**Overview of change in volume per atom and maximum gap near the Fermi level in point defects in crystals that contain tin**

This page collects the change in volume per atom and maximum gap near the Fermi level of 20 point defects in crystals that contain tin, as calculated with PBEsol in the unnamed plane-wave code.

```
crystal     crystal structure                      defect  change in volume (%)  max. gap near the Fermi level (eV)
BaSn2PbO6                Amm2                     8.33% F                 5.245                                0.54
TiSiGeSnO8               Imm2   P-doped, cell of 36 atoms                 4.745                                0.57
MgScGaSnN4                 Pm   S-doped, cell of 32 atoms                 4.269                                1.22
CdSnO3                    R-3   S-doped, cell of 40 atoms                 2.682                                0.72
SnPb3O6                   R-3  Bi-doped, cell of 40 atoms                 2.506                                0.46
SrSnO3                   Imma                     2.78% S                 2.091                                1.62
ZnSnP2                  I-42d                       5% Br                 1.714                                0.48
Ba2ZrSnO6               Fm-3m  Sb-doped, cell of 40 atoms                 1.079                                2.16
ZnSnO3                    R-3  Nb-doped, cell of 40 atoms                 0.730                                1.58
SiGe3Sn2N8                 Cm  Ga-doped, cell of 28 atoms                 0.411                                1.11
Ba2TiSnO6                Amm2   N-doped, cell of 30 atoms                 0.405                                1.08
ThPdSn           half-Heusler  La-doped, cell of 24 atoms                 0.184                                0.33
Os3Sn15O14                 Cm   N-doped, cell of 32 atoms                 0.064                                1.46
CdSnP2                  I-42d  Ga-doped, cell of 32 atoms                −0.581                                0.24
MgSnO2                 P2_1/m  Ga-doped, cell of 32 atoms                −0.988                                0.52
SiSn6O8                 F-43m  Tl-doped, cell of 30 atoms                −1.086                                0.97
Si3Ge4Sn                P-43m  Al-doped, cell of 32 atoms                −1.189                                0.25
SnO2                   rutile                    12.5% Pd                −1.667                                0.95
Rb2SnCl6                Fm-3m  Al-doped, cell of 36 atoms                −2.158                                2.41
SnS2                    Fd-3m                    12.5% Si                −2.967                                0.84
```

In this set, SnS2 with 12.5% Si has the smallest change in volume per atom, at −2.967 %, and BaSn2PbO6 with 8.33% F the largest change in volume per atom, at 5.245 %. The table shows no clear relationship between the maximum gap near the Fermi level and the change in volume per atom.